For 11 crystals of space group Cm I calculated the shear modulus and band gap with r2SCAN+rVV10, using the unnamed plane-wave code. The results are in the table.

```
crystal,shear modulus (GPa),band gap (eV)
Ge3Sn5Te4,15.2,0.00
Al3In3Bi3AsP2,26.9,0.00
Al3In3Bi3As2P,26.3,0.00
Ge7SnTe4,20.2,0.00
GeSnPb6Se8,12.5,0.33
W2Te3S,32.5,0.83
W4Te3S5,35.1,0.86
W4Te5S3,32.0,0.87
MgSn3O4,21.2,1.39
ZnBe3Te2SeS,42.9,1.90
ZnBe3TeSe2S,45.8,2.10
```

Crystals with a larger band gap mostly had a higher shear modulus as well. MgSn3O4 and W2Te3S did not fit this. The band gap of MgSn3O4 was larger (1.39 eV against 0.83 eV), but its shear modulus was lower, 21.2 GPa against 32.5 GPa. The comparison of GeSnPb6Se8 with Al3In3Bi3AsP2 was one more case that did not follow the trend. The band gap was larger for GeSnPb6Se8, at 0.33 eV compared with 0.00 eV for Al3In3Bi3AsP2, yet the shear modulus of GeSnPb6Se8 was lower, at 12.5 GPa compared with 26.9 GPa. I split the table into the 5 crystals that contain sulfur and the remainder. The mean shear modulus was 37.7 GPa for the first group and 20.4 GPa for the second. The shear modulus ranged from 12.5 GPa for GeSnPb6Se8 up to 45.8 GPa for ZnBe3TeSe2S.